# Table of maximum zone-centre phonon frequency without LO shift and minimum optical phonon frequency: crystals of four elements

The table lists the maximum zone-centre phonon frequency without LO shift and minimum optical phonon frequency of 13 crystals of four elements, calculated with PET-MAD-S 1.6 in UPET.

```json
[
  {"crystal": "AlGaSbAs", "structure": "Pmm2", "max. phonon at Γ, no LO shift (cm⁻¹)": 346, "min. optical phonon at Γ (cm⁻¹)": 74.6},
  {"crystal": "PbSb2P2I2", "structure": "R3m", "max. phonon at Γ, no LO shift (cm⁻¹)": 285, "min. optical phonon at Γ (cm⁻¹)": -45.3},
  {"crystal": "Al3Ga3AsN5", "structure": "P3m1", "max. phonon at Γ, no LO shift (cm⁻¹)": 781, "min. optical phonon at Γ (cm⁻¹)": 66.0},
  {"crystal": "Ca2SnPCl3", "structure": "P4/mmm", "max. phonon at Γ, no LO shift (cm⁻¹)": 262, "min. optical phonon at Γ (cm⁻¹)": -83.1},
  {"crystal": "Al2GaAsN2", "structure": "Cm", "max. phonon at Γ, no LO shift (cm⁻¹)": 670, "min. optical phonon at Γ (cm⁻¹)": 141.8},
  {"crystal": "Ga2InSbAs2", "structure": "Imm2", "max. phonon at Γ, no LO shift (cm⁻¹)": 253, "min. optical phonon at Γ (cm⁻¹)": 54.8},
  {"crystal": "ZnAg2SnH8", "structure": "P3m1", "max. phonon at Γ, no LO shift (cm⁻¹)": 1912, "min. optical phonon at Γ (cm⁻¹)": -1017.5},
  {"crystal": "Al3B3PN5", "structure": "P3m1", "max. phonon at Γ, no LO shift (cm⁻¹)": 1192, "min. optical phonon at Γ (cm⁻¹)": 52.5},
  {"crystal": "ZnCuAgPt", "structure": "Pmm2", "max. phonon at Γ, no LO shift (cm⁻¹)": 199, "min. optical phonon at Γ (cm⁻¹)": 66.3},
  {"crystal": "Cd6TeSeS4", "structure": "P3m1", "max. phonon at Γ, no LO shift (cm⁻¹)": 292, "min. optical phonon at Γ (cm⁻¹)": 21.4},
  {"crystal": "MgZn5Se3S3", "structure": "P3m1", "max. phonon at Γ, no LO shift (cm⁻¹)": 369, "min. optical phonon at Γ (cm⁻¹)": 33.3},
  {"crystal": "V3ZnCu3Pd", "structure": "P4mm", "max. phonon at Γ, no LO shift (cm⁻¹)": 289, "min. optical phonon at Γ (cm⁻¹)": 124.2},
  {"crystal": "Ti3Cu5IrW", "structure": "Amm2", "max. phonon at Γ, no LO shift (cm⁻¹)": 279, "min. optical phonon at Γ (cm⁻¹)": -91.0}
]
```

No clear link between maximum zone-centre phonon frequency without LO shift and minimum optical phonon frequency appears in these values. Al2GaAsN2 has the highest minimum optical phonon frequency in the table, 141.8 cm⁻¹, and ZnAg2SnH8 the lowest, -1017.5 cm⁻¹.

Any negative phonon frequency in the table is an imaginary one, and its presence means that this form of the structure is not stable.